Survey of crystals of space group C2/m: volume per atom and net spin moment per atom

Each of the 10 crystals of space group C2/m in the table has its volume per atom and net spin moment per atom from a calculation with PBE+U, run in VASP 6.6.1.

```
crystal	volume per atom (Å³)	net moment per atom (μB)
Hf2FeAuF11	15.5	0.27
Cs2LiCo3F12	15.6	0.22
K2Cr6O13	12.6	0.57
Mn3GaCu3O8	13.6	0.19
K2CoS2O6	14.2	0.00
Na4V2O7	14.9	0.00
VTl2O2F	15.8	0.00
Na3VCr3O8	11.4	0.13
Li3V2CuO6	9.5	0.17
RbK7Co2O6	22.1	0.38
```

Averaged over the 4 crystals that contain vanadium, the net spin moment per atom is 0.08 μB. For the remaining crystals it is 0.27 μB. Sorting by net spin moment per atom leaves the volume per atom without a recognisable pattern.